### Crystals that contain oxygen compared by minimum optical phonon frequency, minimum direct gap, mean nearest-neighbour distance and birefringence

Here we compare 13 crystals that contain oxygen. We calculate their minimum optical phonon frequency, minimum direct gap, mean nearest-neighbour distance and birefringence with LDA, using the unnamed code.

```
crystal                    min. optical phonon at Γ (cm⁻¹)  minimum direct gap (eV)  mean nearest-neighbour distance (Å)  birefringence, extraordinary less ordinary index
GeO2 (P3_121)                                          121                     3.54                                1.738                                            0.0352
TiO2 (P4_2/nmc)                                       -116                     2.45                                1.878                                           -0.4324
ZrO2 (P4_2/nmc)                                        143                     4.10                                2.070                                           -0.1108
ScAlO3 (P6_3/mmc)                                      136                     4.63                                1.894                                           -0.0845
HfO2 (P4_2/nmc)                                        103                     4.62                                2.051                                           -0.1036
ZrO2 (I4_1/amd)                                        121                     4.12                                2.051                                           -0.0477
LaAsO4 (I4_1/amd)                                       78                     4.19                                1.809                                            0.1040
TeSO6 (R-3)                                            252                     1.69                                1.687                                            0.2688
AlInO3 (P6_3/mmc)                                       94                     2.84                                1.921                                           -0.0609
Na3ClO (Pm-3m)                                          81                     2.19                                2.371                                            0.0000
TiZnO3 (R-3)                                           144                     3.08                                1.883                                           -0.2366
BaTiO3 (P4mm)                                          -93                     2.10                                2.079                                           -0.1037
BaSnO3 (cubic perovskite)                              128                     1.61                                2.210                                            0.0000
```

Across the table, the mean nearest-neighbour distance and the birefringence vary without a clear pattern between them. The series TiO2 -0.4324, ZrO2 (P4_2/nmc) -0.1108, HfO2 -0.1036 changes one element down a group, and the birefringence grows with each step. Of all entries, TeSO6 shows the highest birefringence (0.2688), while TiO2 shows the lowest birefringence (-0.4324). For TiO2 and ScAlO3, the mean nearest-neighbour distance is almost equal at 1.878 Å and 1.894 Å, whereas the birefringence comes to -0.4324 and -0.0845. We write imaginary phonon frequencies here with a minus sign. Any such entry indicates that this form of the structure is unstable.